**Results for point defects in crystals that contain germanium: defect formation energy, outward shift of the neighbours and maximum shift of a host atom**

Below are the defect formation energy, outward shift of the neighbours and maximum shift of a host atom for 14 point defects in crystals that contain germanium. I obtained every value from SevenNet-0 calculations run in SevenNet.

| crystal | crystal structure | defect | defect formation energy (eV) | mean outward shift of neighbours (Å) | max. shift of a host atom (Å) |
|---|---|---|---|---|---|
| Si2Ge3Sn | P3m1 | Ge-on-Si antisite (site 1 of 2), cell of 24 atoms | −0.036 | 0.042 | 0.042 |
| SiGe5 | P3m1 | Ge-on-Si antisite, cell of 24 atoms | −0.017 | 0.039 | 0.046 |
| Si7Ge | P-43m | Si-on-Ge antisite, cell of 32 atoms | 0.043 | −0.048 | 0.048 |
| Si7Ge3 | Imm2 | Si-on-Ge antisite (site 1 of 2), cell of 30 atoms | 0.008 | −0.048 | 0.049 |
| Mg2SiGeO6 | R3 | Si-on-Ge antisite, cell of 40 atoms | −2.800 | −0.088 | 0.109 |
| Si5GeN8 | Pm | Ge-on-N antisite (site 6 of 8), cell of 28 atoms | 7.279 | 0.049 | 0.146 |
| YAl2Ge2 | P-3m1 | Al vacancy, cell of 29 atoms | 0.533 | 0.032 | 0.231 |
| Zr2SiGeO8 | I-4 | Ge-on-Zr antisite (site 1 of 2), cell of 24 atoms | 7.145 | −0.046 | 0.253 |
| GeSnO4 | P2/c | O vacancy (next to 1 Ge and 2 Sn), cell of 23 atoms | 4.268 | −0.022 | 0.256 |
| ZrHfSiGeO8 | I-4m2 | O vacancy (next to 1 Si), cell of 35 atoms | 5.691 | −0.195 | 0.257 |
| SiGe | Imm2 | Si vacancy (site 5 of 5), cell of 31 atoms | 1.714 | −0.236 | 0.318 |
| NaTaGeO5 | C2/c | O vacancy (next to 1 Ge and 1 Ta), cell of 31 atoms | 3.657 | −0.048 | 0.349 |
| GeSn | P3m1 | Sn vacancy (next to 4 Sn), cell of 31 atoms | 0.447 | −0.478 | 0.505 |
| Si9Ge | R3m | Si vacancy (site 1 of 9), cell of 29 atoms | 1.357 | −0.591 | 2.168 |

I see a general tendency for a larger outward shift of the neighbours to go with a smaller maximum shift of a host atom. I note an exception in the Al vacancy in YAl2Ge2 compared with the Si-on-Ge antisite in Si7Ge: its outward shift of the neighbours is larger (0.032 Å versus −0.048 Å), while its maximum shift of a host atom is larger (0.231 Å versus 0.048 Å). The Ge-on-N antisite in Si5GeN8 comes out with the largest outward shift of the neighbours in the table, 0.049 Å, while the smallest outward shift of the neighbours, −0.591 Å, belongs to the Si vacancy in Si9Ge.

Each defect here is neutral, and its energy assumes that atoms are exchanged with the pure elements.